**Crystals of three elements compared by minimum direct gaps**

Listed below are 12 crystals of three elements together with their minimum direct gaps, as calculated in VASP at the r2SCAN level. Before these calculations, the structures were relaxed using PBE, which is not the method used for the values here. We include the mean atomic mass for comparison, but it is derived from the formula rather than from the calculations.

| crystal | minimum direct gap (eV) | mean atomic mass (u) |
|---|---|---|
| Li4AgF5 (R-3m) | 2.8 | 23.1 |
| Na2SO4 (Fddd) | 5.7 | 20.3 |
| Sc4InN5 (Immm) | 1.2 | 36.5 |
| Al2GaN3 (Immm) | 3.3 | 27.6 |
| La2CrO6 (I-42m) | 2.7 | 47.3 |
| InAuO2 (P6_3/mmc) | 1.2 | 85.9 |
| CdPbTe2 (C2/m) | 0.7 | 143.7 |
| TaNO (P2_1/c) | 2.5 | 70.3 |
| YInN2 (C2/m) | 0.9 | 57.9 |
| Hf2GeN4 (P2_1/m) | 1.8 | 69.4 |
| KIO4 (I4_1/a) | 3.0 | 38.3 |
| Ca3ZnO4 (Pm-3m) | 1.6 | 31.2 |

As a general trend, a crystal with a higher mean atomic mass tends to have a smaller minimum direct gap. One case running against this is TaNO, whose mean atomic mass (70.3 u) exceeds that of Sc4InN5 (36.5 u) while its minimum direct gap (2.5 eV) is larger than that of Sc4InN5 (1.2 eV).

La2CrO6 also departs from the pattern when set against Ca3ZnO4: its mean atomic mass is higher (47.3 u against 31.2 u), yet its minimum direct gap is larger (2.7 eV against 1.6 eV). The mean minimum direct gap is 1.1 eV among the 3 crystals that contain indium and 2.7 eV among those that do not. The minimum direct gap ranges from 0.7 eV for CdPbTe2 up to 5.7 eV for Na2SO4.